## Crystals that contain silver: elastic constant C44, elastic constant C11 and mean nearest-neighbour distance

In this exercise we look at 11 crystals that contain silver. Their elastic constant C44, elastic constant C11 and mean nearest-neighbour distance were calculated with CHGNet 0.3.0, using the chgnet package, and are listed in the table.

| crystal | structure | C44 (GPa) | C11 (GPa) | mean nearest-neighbour distance (Å) |
|---|---|---|---|---|
| Ag3Hg | Cu3Au type | 13 | 74.1 | 3.00 |
| CdAg | WC type | 8 | 61.6 | 2.98 |
| Ag3Au | Cu3Au type | 23 | 100.3 | 2.94 |
| ZnAg3 | Cu3Au type | 21 | 102.0 | 2.90 |
| LiAg | CsCl type | 25 | 34.8 | 2.77 |
| ZnAg | CsCl type | 9 | 85.7 | 2.76 |
| InAg2SbO5 | P4mm | 4 | 162.6 | 2.15 |
| InAgO3 | R3m | 38 | 139.9 | 2.10 |
| AgSn2SbO6 | R3 | 21 | 122.5 | 2.07 |
| TiAg2MoO6 | P4/mmm | 43 | 299.2 | 2.07 |
| NaTiAgWO6 | R3 | 26 | 171.6 | 1.99 |

A higher elastic constant C11 mostly goes with a smaller mean nearest-neighbour distance in this table. Compare Ag3Hg with LiAg. The elastic constant C11 of Ag3Hg is higher (74.1 GPa against 34.8 GPa), while its mean nearest-neighbour distance is larger (3.00 Å against 2.77 Å). Likewise, ZnAg3 does not fit the pattern when set beside ZnAg. Its elastic constant C11 is higher (102.0 GPa against 85.7 GPa), yet the mean nearest-neighbour distance of ZnAg3 is larger than that of ZnAg, 2.90 Å against 2.76 Å.